Effective electron mass, mean nearest-neighbour distance and band gap for a set of sheets that contain indium

Calculations with vdW-DF-C09, carried out in SIESTA, give the effective electron mass, mean nearest-neighbour distance and band gap of the 6 sheets that contain indium listed below.

| crystal | electron mass (mₑ) | mean nearest-neighbour distance (Å) | band gap (eV) |
|---|---|---|---|
| In2SbF | 0.05 | 2.4975 | 0.7 |
| In2SeS | 0.21 | 2.5813 | 1.8 |
| InS | 0.24 | 2.5447 | 2.0 |
| In2SbCl | 0.28 | 2.8878 | 1.1 |
| In2SbBr | 0.36 | 2.9526 | 1.1 |
| In2SbI | 0.67 | 2.9921 | 1.0 |

Of all the entries, In2SbI reaches the largest effective electron mass and In2SbF the smallest effective electron mass, at 0.67 mₑ and 0.05 mₑ respectively. Where the effective electron mass is larger, the mean nearest-neighbour distance is mostly larger too. An exception to the tendency is found in InS and In2SeS, where the effective electron mass is larger for InS (0.24 mₑ versus 0.21 mₑ) while the mean nearest-neighbour distance of InS is smaller (2.5447 Å versus 2.5813 Å).